For 10 crystals of four elements, the density and band gap were calculated with revPBE+D3(BJ) using SIESTA 5.4.2, and the results are given in the following table.

| crystal | density (g/cm³) | band gap (eV) |
|---|---|---|
| BeHg4Te4Se (R3m) | 7.45 | 0.000 |
| ZnHg4Te4Se (R3m) | 7.42 | 0.000 |
| CdHg4Te4Se (R3m) | 7.41 | 0.000 |
| La2SnS2N2 (P-6m2) | 5.65 | 0.000 |
| Cd5HgSe3S3 (Pm) | 5.64 | 0.743 |
| GaInAg2Se4 (I-4) | 5.55 | 0.309 |
| In8Te2Se3S3 (P3m1) | 5.39 | 0.199 |
| BaMgTeSe (R3m) | 5.10 | 1.946 |
| Ga8Te2Se3S3 (P3m1) | 4.92 | 0.410 |
| K2AgSbCl6 (Fm-3m) | 2.88 | 1.340 |

The highest density in the table was that of BeHg4Te4Se (7.45 g/cm³), and the lowest was that of K2AgSbCl6 (2.88 g/cm³). The table showed a tendency for the band gap to be smaller in crystals where the density was higher. This tendency did not hold for Cd5HgSe3S3 and In8Te2Se3S3. Although Cd5HgSe3S3 had the higher density (5.64 g/cm³ against 5.39 g/cm³), its band gap of 0.743 eV was larger than the 0.199 eV of In8Te2Se3S3. A mean density of 6.98 g/cm³ was found for the 4 crystals that contain mercury, against 4.92 g/cm³ for the rest.